## The transverse speed of sound, shear modulus and minimum optical phonon frequency of crystals of space group Cmcm

With PET-OMat-S in UPET, the transverse speed of sound, shear modulus and minimum optical phonon frequency were calculated for 10 crystals of space group Cmcm. The results are listed in the table.

| crystal | transverse speed of sound (km/s) | shear modulus (GPa) | min. optical phonon at Γ (cm⁻¹) |
|---|---|---|---|
| Na9Ga4 | 1.6 | 6.0 | 15.24 |
| NaVZnO4 | 2.2 | 18.9 | -33.61 |
| CrHSe2 | 2.2 | 21.5 | -715.48 |
| CoHSe2 | 2.1 | 23.0 | -557.12 |
| TiHS2 | 3.2 | 31.8 | -702.25 |
| ScZnNi | 2.8 | 45.9 | 110.50 |
| Co3SiGe | 3.1 | 75.2 | 86.86 |
| Mo3B | 3.4 | 106.8 | 136.70 |
| Fe3NiB2 | 3.9 | 119.4 | 129.65 |
| NbV2C | 4.4 | 137.2 | 164.23 |

A tendency is seen between transverse speed of sound and shear modulus. Where the transverse speed of sound is higher, the shear modulus is mostly higher too. NaVZnO4 is an exception. Its transverse speed of sound is higher than that of CoHSe2 (2.2 km/s against 2.1 km/s). Yet its shear modulus, 18.9 GPa, is lower than that of CoHSe2, 23.0 GPa. The transverse speed of sound ranges from 1.6 km/s for Na9Ga4 to 4.4 km/s for NbV2C. In the table, imaginary phonon frequencies are given as negative numbers. A negative entry indicates that the structure is not stable in this form.